This table lists the band gap and mean nearest-neighbour distance of 13 crystals of space group C2/m, calculated with r2SCAN+rVV10 in the unnamed code. The column of mean atomic mass is computed from composition, not from the calculations.

| crystal | band gap (eV) | mean atomic mass (u) | mean nearest-neighbour distance (Å) |
|---|---|---|---|
| ScAl3Ga2N6 | 3.4 | 29.12 | 2.03 |
| Nb4Ag2O11 | 2.0 | 44.90 | 1.89 |
| H4C9N2O | 1.7 | 9.76 | 1.20 |
| Pt2Sn3S10 | 1.6 | 71.13 | 2.47 |
| CdPbS2 | 0.9 | 95.93 | 2.71 |
| ZrSeS | 0.9 | 67.42 | 2.60 |
| SrCaCd4Sb4 | 0.5 | 106.44 | 2.95 |
| Sb2As4Te8S | 0.3 | 106.40 | 2.84 |
| Zn2SeS | 0.0 | 60.45 | 2.52 |
| TiMoS4 | 0.0 | 45.34 | 2.41 |
| PtMoS4 | 0.0 | 69.88 | 2.41 |
| Ni3RuSi8 | 0.0 | 41.82 | 2.33 |
| Ti3NbMn4 | 0.0 | 57.03 | 2.56 |

The mean nearest-neighbour distance ranges from 1.20 Å for H4C9N2O to 2.95 Å for SrCaCd4Sb4. The mean atomic mass and the mean nearest-neighbour distance broadly increase together: where the mean atomic mass is higher, the mean nearest-neighbour distance is usually larger. The tendency does not hold for PtMoS4 and Ti3NbMn4. Although the mean atomic mass of PtMoS4 is higher (69.88 u compared with 57.03 u), its mean nearest-neighbour distance, 2.41 Å, is smaller than that of Ti3NbMn4, 2.56 Å. Another exception is found for Pt2Sn3S10 and ZrSeS. Of the two, Pt2Sn3S10 has the higher mean atomic mass, at 71.13 u against 67.42 u, while its mean nearest-neighbour distance (2.47 Å) is smaller than that of ZrSeS (2.60 Å).